# Crystals that contain selenium: minimum direct gap and effective electron mass

Calculations with mBJ, performed in VASP, provide the minimum direct gap and effective electron mass of 16 crystals that contain selenium, which are shown in the table. Before these calculations, the structures had been relaxed with r2SCAN. The mean atomic mass needs no calculation, since it is determined by the formula of each crystal.

```
crystal	mean atomic mass (u)	minimum direct gap (eV)	electron mass (mₑ)
Na2HgSe2 (I4/mmm)	81	2.5	0.43
Na3SbSeS3 (R3m)	46	2.6	1.13
ZnSe3C (R-3c)	63	1.1	0.38
Zn3TeSe2 (P6_3mc)	80	1.9	0.19
ZrZnCu2Se3S (P1)	69	1.4	0.71
Ag3AsSe3 (R3c)	91	1.6	0.46
Mg5TeSe4 (I-4m2)	57	3.3	0.28
Mg2GaAgSe4 (I-42m)	68	2.6	0.24
ZnHgSe2 (Pmn2_1)	106	1.1	0.12
Mg3TeSe2 (P6_3mc)	60	2.9	0.27
CdSe3C (R-3c)	72	1.4	0.45
ZnCd4Se5 (I-4m2)	91	2.0	0.17
In2SeS (Pmn2_1)	85	2.2	0.38
In2TeSe (Fmmm)	109	0.3	0.67
ZrHf2SnSe8 (I-42m)	100	1.2	0.66
Zn5SeS4 (I-4m2)	53	3.4	0.25
```

- Among the crystals in the table, Zn5SeS4 has the largest minimum direct gap, at 3.4 eV, and In2TeSe the smallest, at 0.3 eV.
- The minimum direct gap and the mean atomic mass tend to move in opposite directions: most crystals with a larger minimum direct gap have a lower mean atomic mass.
- Not every pair follows this rule. With 2.0 eV against 1.1 eV, ZnCd4Se5 has a larger minimum direct gap than ZnSe3C, but its mean atomic mass is higher: 91 u compared with 63 u.
- In2SeS also departs from the tendency. Its minimum direct gap of 2.2 eV is larger than the 1.4 eV of ZrZnCu2Se3S, yet its mean atomic mass, 85 u, is higher than that of ZrZnCu2Se3S, which is 69 u.